For 11 crystals of space group Cmmm that contain fluorine we calculated the density and minimum optical phonon frequency with SevenNet-0, running SevenNet, and the results are summarised below.

| crystal | density (g/cm³) | min. optical phonon at Γ (cm⁻¹) |
|---|---|---|
| CoPdF4 | 5.059 | 68 |
| InCuF4 | 4.800 | −68 |
| CoNiF4 | 4.555 | 61 |
| FeSnF4 | 4.431 | 36 |
| FeCoF4 | 4.211 | 61 |
| Na2PrTe2F | 3.993 | −55 |
| MnFeF4 | 3.873 | 68 |
| Na2YTe2F | 3.861 | −110 |
| Cs4HBr2F | 3.680 | −121 |
| Li2AgF4 | 3.639 | −69 |
| Na2AgF4 | 3.354 | −96 |

On the whole, the density is higher where the minimum optical phonon frequency is higher. Compare MnFeF4 and InCuF4: 68 cm⁻¹ against −68 cm⁻¹ for the minimum optical phonon frequency, but 3.873 g/cm³ against 4.800 g/cm³ for the density, so the density of MnFeF4 is lower despite its higher minimum optical phonon frequency. CoPdF4 has the highest density in the table (5.059 g/cm³), and Na2AgF4 the lowest density (3.354 g/cm³). Any imaginary phonon frequency is listed here as a negative number, and its presence means that this form of the structure is not stable.